The table below holds 7 films with (001) faces. Its columns give the work function and mean nearest-neighbour distance. The values come from calculations with r2SCAN in VASP.

<table>
<tr><th>crystal</th><th>crystal structure</th><th>film</th><th>work function (eV)</th><th>mean nearest-neighbour distance (Å)</th></tr>
<tr><td>AgO(001)</td><td>P2_1/c</td><td>5.4 Å</td><td>6.117</td><td>2.058</td></tr>
<tr><td>IrGe(001)</td><td>Pnma</td><td>6.3 Å</td><td>4.845</td><td>2.453</td></tr>
<tr><td>WMo(001)</td><td>–</td><td>13 Å, Mo at the surface</td><td>4.768</td><td>2.678</td></tr>
<tr><td>PtGe2(001)</td><td>Pnnm</td><td>5.8 Å</td><td>4.665</td><td>2.426</td></tr>
<tr><td>CoGe(001)</td><td>P2_13</td><td>9.3 Å</td><td>4.523</td><td>2.339</td></tr>
<tr><td>CuAg(001)</td><td>P4/nmm</td><td>7.2 Å</td><td>4.202</td><td>2.583</td></tr>
<tr><td>TaC(001)</td><td>rock salt</td><td>8.9 Å</td><td>3.456</td><td>2.131</td></tr>
</table>

For these crystals, the mean nearest-neighbour distance and the work function appear unrelated. Of all crystals in the table, AgO(001) has the largest work function, at 6.117 eV. The smallest work function belongs to TaC(001), at 3.456 eV.